**Mean nearest-neighbour distance and surface energy of films that contain magnesium**

We used UPET with PET-MAD-S 1.6 to calculate the mean nearest-neighbour distance and surface energy of 13 films that contain magnesium. The table shows what came out.

```
crystal           crystal structure    film  mean nearest-neighbour distance (Å)  surface energy (J/m²)
SrMg2(10-10)               P6_3/mmc   5.6 Å                                 3.23                    0.6
CaMg2Bi2(11-20)               P-3m1   9.5 Å                                 2.96                    0.6
Ca2MgZnPd(100)                 Imm2   8.7 Å                                 2.73                    0.8
Mg2PdPt(010)                   C2/m   4.5 Å                                 2.63                    1.4
MgAl2Cu(001)                   Cmcm   3.6 Å                                 2.53                    1.6
MgCdS2(11-20)                  R-3m  11.4 Å                                 2.53                    0.9
CaMgS2(11-20)                  R-3m   7.7 Å                                 2.52                    0.9
MgSe(10-10)                wurtzite   3.7 Å                                 2.49                    0.4
Mg4TeSeS2(11-20)               P3m1   8.4 Å                                 2.46                    0.4
Mg4ZnS5(100)                   C2/m   5.3 Å                                 2.28                    1.2
MgTa2O6(100)               P4_2/mnm   4.7 Å                                 1.88                    1.2
MgAlGaO4(11-20)                 R3m   4.7 Å                                 1.82                    1.0
MgV2O6(010)                    C2/m   3.5 Å                                 1.72                    0.4
```

The mean nearest-neighbour distance ranges from 1.72 Å for MgV2O6(010) up to 3.23 Å for SrMg2(10-10). The surface energy and the mean nearest-neighbour distance do not seem to be connected in any clear way here.